The following table gives calculated values of surface energy and mean nearest-neighbour distance for 7 films that contain molybdenum. All calculations used PET-OMat-S and were run in UPET.

| crystal | crystal structure | film | surface energy (J/m²) | mean nearest-neighbour distance (Å) |
|---|---|---|---|---|
| In2WMoAs2(100) | C2/m | 14.0 Å | 0.352 | 2.70 |
| WMo2Si6(001) | C222 | 6.6 Å | 1.748 | 2.54 |
| Al5Mo(10-10) | P6_322 | 12.8 Å | 1.907 | 2.71 |
| Ru2Mo(110) | C2/m | 7.8 Å | 2.836 | 2.55 |
| NbW2Mo2(010) | Fmm2 | 6.7 Å | 2.886 | 2.71 |
| WMo(001) | Imma | 18.0 Å | 2.992 | 2.71 |
| MoC(11-20) | WC type | 10.1 Å | 3.458 | 2.13 |

Within this set, the surface energy does not follow the mean nearest-neighbour distance in any clear way. The mean nearest-neighbour distance hardly separates In2WMoAs2(100) (2.70 Å) from WMo(001) (2.71 Å). The surface energy does: 0.352 J/m² against 2.992 J/m².